## Band gap and lattice parameter a of crystals of space group P-4m2 that contain oxygen

The band gap and lattice parameter a of 13 crystals of space group P-4m2 that contain oxygen are collected here. Each value is the result of a calculation with PBE in SIESTA.

| crystal | band gap (eV) | a (Å) |
|---|---|---|
| Mn3SnO | 0.00 | 4.086 |
| Mn3IrO | 0.00 | 3.893 |
| BiSbO4 | 0.00 | 3.771 |
| ZrHfO4 | 4.15 | 3.616 |
| Hf3SnO8 | 2.19 | 3.611 |
| ZrHf3O8 | 4.24 | 3.609 |
| YTaO4 | 2.31 | 3.593 |
| ScSbO4 | 0.00 | 3.584 |
| Hf3GeO8 | 0.88 | 3.551 |
| ZrTiO4 | 2.35 | 3.521 |
| ScNbO4 | 1.81 | 3.520 |
| CdCoO2 | 0.00 | 3.450 |
| NbAlO4 | 2.10 | 3.415 |

Of the crystals listed, 3 contain zirconium. Their mean band gap is 3.58 eV, while the remaining crystals average 0.93 eV. No clear trend links the lattice parameters a to the band gaps in these data.

PBE usually gives band gaps that are smaller than those measured.